## Defect formation energy, outward shift of the neighbours and maximum shift of a host atom of zinc vacancies

For 16 zinc vacancies, the defect formation energy, outward shift of the neighbours and maximum shift of a host atom were calculated with MACE-MPA-0 using MACE 0.3.16. The results are collected in the following table.

| crystal | crystal structure | defect | defect formation energy (eV) | mean outward shift of neighbours (Å) | max. shift of a host atom (Å) |
|---|---|---|---|---|---|
| ZnPb | CsCl type | Zn vacancy, cell of 31 atoms | 0.1 | -0.01 | 0.0 |
| ZnAu | CsCl type | Zn vacancy, cell of 31 atoms | 0.1 | -0.05 | 0.0 |
| Zn5SeS4 | R3m | Zn vacancy (site 5 of 5), cell of 29 atoms | 3.6 | 0.01 | 0.1 |
| Zn6SeS5 | P3m1 | Zn vacancy (site 4 of 6), cell of 35 atoms | 3.7 | 0.01 | 0.1 |
| ZnTe | I-4m2 | Zn vacancy, +1.5% biaxial strain in the (001) plane, cell of 31 atoms | 1.7 | -0.14 | 0.1 |
| ZnBeO2 | I-42d | Zn vacancy, cell of 31 atoms | 4.5 | 0.14 | 0.1 |
| Zn4SiGeO8 | I-4 | Zn vacancy, cell of 27 atoms | 5.7 | 0.09 | 0.2 |
| Zn2SeS | P-4m2 | Zn vacancy, −0.8% biaxial strain in the (001) plane, cell of 31 atoms | 2.6 | -0.12 | 0.2 |
| MgZn3O4 | Pm | Zn vacancy (site 2 of 3), cell of 31 atoms | 4.3 | 0.21 | 0.3 |
| NaScZn4N4 | P2/m | Zn vacancy (4-fold site), cell of 29 atoms | 1.0 | 0.14 | 0.3 |
| Zn2Ni2SbAs | P4mm | Zn vacancy, cell of 23 atoms | 0.6 | -0.09 | 0.3 |
| MgZn | P6_3/mmc | Zn vacancy, cell of 35 atoms | 0.5 | -0.16 | 0.3 |
| Zn4CdO5 | R3m | Zn vacancy (site 3 of 4), cell of 29 atoms | 5.2 | 0.27 | 0.3 |
| CaMgZnO3 | P3m1 | Zn vacancy, cell of 23 atoms | 4.6 | 0.29 | 0.3 |
| Zn5Cd2O7 | R3m | Zn vacancy (site 2 of 5), cell of 41 atoms | 5.1 | 0.30 | 0.4 |
| ZnIn2S4 | – | Zn vacancy, sheet, cell of 27 atoms | 3.5 | 0.75 | 0.8 |

Ordering the crystals by defect formation energy shows that the outward shift of the neighbours mostly follows. Those with a higher defect formation energy usually have a larger outward shift of the neighbours. The trend does not hold for all pairs. The defect formation energy of the Zn vacancy in Zn4SiGeO8 is higher than that of the Zn vacancy in ZnIn2S4 (5.7 eV against 3.5 eV), but its outward shift of the neighbours is smaller (0.09 Å against 0.75 Å). The comparison between the Zn vacancy in ZnTe and the Zn vacancy in ZnPb yields an additional exception, since the Zn vacancy in ZnTe combines the higher defect formation energy (1.7 eV versus 0.1 eV) with an outward shift of the neighbours that is smaller than that of the Zn vacancy in ZnPb (-0.14 Å versus -0.01 Å). Of all crystals listed, the Zn vacancy in ZnIn2S4 shows the largest outward shift of the neighbours (0.75 Å). At the other end of the range stands the Zn vacancy in MgZn, with -0.16 Å. The defects are neutral, and their energies are for atoms exchanged with the pure elements.